Below are 14 crystals of four elements. Their formation energy and density of states near the Fermi level come from PBEsol calculations carried out in VASP 6.6.1.

| crystal | structure | formation energy (eV/atom) | DOS within 0.2 eV of the Fermi level (states/eV per atom) |
|---|---|---|---|
| CaScSiH | P-6m2 | -0.4690 | 0.14 |
| AlCdS2F | P4/mmm | -1.2383 | 0.17 |
| Li4Ag2PbBi | R3m | -0.3390 | 0.20 |
| ZnAlIr4B4 | C2/m | -0.3881 | 0.21 |
| Ta2MoSi5Ge | Cm | -0.4798 | 0.24 |
| NiPtSiGe | Pm | -0.5550 | 0.27 |
| GaBSbP | Pmm2 | 0.1112 | 0.30 |
| Cu2HgSbS4 | I-42m | -0.1854 | 0.41 |
| Zr2Ti2VN5 | R3m | -1.7475 | 0.47 |
| RbKCo2O3 | R-3m | -0.9494 | 0.49 |
| CoNiPtSi3 | Pmm2 | -0.4178 | 0.55 |
| VMnBi2Br2 | Pm | -0.1557 | 0.67 |
| Mg2Co3Pt3C2 | P-4m2 | -0.0790 | 0.79 |
| Nd2FeIrO6 | P4/mmm | -2.0265 | 1.87 |

Among these crystals, CaScSiH has the lowest density of states near the Fermi level, 0.14 states/eV per atom, while that of Nd2FeIrO6 is highest, 1.87 states/eV per atom. In this table, the density of states near the Fermi level and the formation energy show no clear relation.